Calculations were carried out with the unnamed plane-wave code at the PBEsol level for 15 crystals of space group P6/mmm. The minimum optical phonon frequency and transverse speed of sound obtained are listed below.

| crystal | min. optical phonon at Γ (cm⁻¹) | transverse speed of sound (km/s) |
|---|---|---|
| SrGa2Au3 | 32.40 | 1.6 |
| BaLi5 | 66.80 | 1.7 |
| ThCo2H2 | 130.34 | 1.9 |
| LaPd2Si3 | 41.91 | 2.3 |
| Ni3Sn2Sb | 48.00 | 2.5 |
| GaIr3Ge2 | −129.57 | 2.5 |
| Mn3CdGe2 | 34.83 | 2.9 |
| GaRh3Ge2 | −118.31 | 3.0 |
| GaCo3Ge2 | 125.73 | 3.4 |
| Ti | 139.12 | 3.6 |
| LuB2 | 362.95 | 4.3 |
| Ti4Al3 | 162.36 | 4.9 |
| ScNbB4 | 248.92 | 6.8 |
| VB2 | 487.61 | 7.0 |
| TiB2 | 526.04 | 7.7 |

The highest transverse speed of sound in the table is found for TiB2 (7.7 km/s), and the lowest for SrGa2Au3 (1.6 km/s). Where the minimum optical phonon frequency is higher, the transverse speed of sound is mostly higher too. A departure from this tendency is seen for BaLi5 and GaRh3Ge2. Although the minimum optical phonon frequency of BaLi5 (66.80 cm⁻¹) is higher than that of GaRh3Ge2 (−118.31 cm⁻¹), its transverse speed of sound is lower, at 1.7 km/s against 3.0 km/s. For the tabulated phonon frequencies, a negative sign marks an imaginary value. A structure that shows one or more such values is not stable in its present form.